**Properties of films that contain magnesium: mean nearest-neighbour distance, electron affinity, band gap and surface energy**

For each of 7 films that contain magnesium, the table records the mean nearest-neighbour distance, electron affinity, band gap and surface energy as calculated with PBE in VASP 6.6.1.

| crystal | crystal structure | film | mean nearest-neighbour distance (Å) | electron affinity (eV) | band gap (eV) | surface energy (J/m²) |
|---|---|---|---|---|---|---|
| MgHg2SeS2(11-20) | P3m1 | 8.5 Å | 2.49 | 4.6 | 1.242 | 0.2 |
| MgCd4Se5(11-20) | R3m | 6.5 Å | 2.61 | 4.1 | 1.636 | 0.3 |
| MgCd2SeS2(11-20) | P3m1 | 6.3 Å | 2.48 | 3.9 | 2.028 | 0.4 |
| MgCdTe2(11-20) | P3m1 | 7.0 Å | 2.78 | 3.5 | 2.108 | 0.2 |
| Mg2CdO3(010) | Immm | 6.7 Å | 2.17 | 3.3 | 1.771 | 0.6 |
| MgTe(10-10) | wurtzite | 4.0 Å | 2.74 | 3.0 | 2.840 | 0.2 |
| MgScGaO4(11-20) | R3m | 5.0 Å | 1.94 | 2.7 | 2.952 | 1.2 |

No crystal in the table exceeds the band gap of MgScGaO4(11-20), which is 2.952 eV, and none falls below that of MgHg2SeS2(11-20), which is 1.242 eV. The band gap and the electron affinity broadly move in opposite directions: where the former is larger, the latter is usually smaller. The tendency does not hold for MgCd2SeS2(11-20) and Mg2CdO3(010). With a band gap of 2.028 eV, MgCd2SeS2(11-20) exceeds Mg2CdO3(010) (1.771 eV), while its electron affinity of 3.9 eV is larger than the 3.3 eV of Mg2CdO3(010). Averaged over the 3 crystals that contain selenium, the band gap is 1.635 eV. The remaining crystals average 2.418 eV.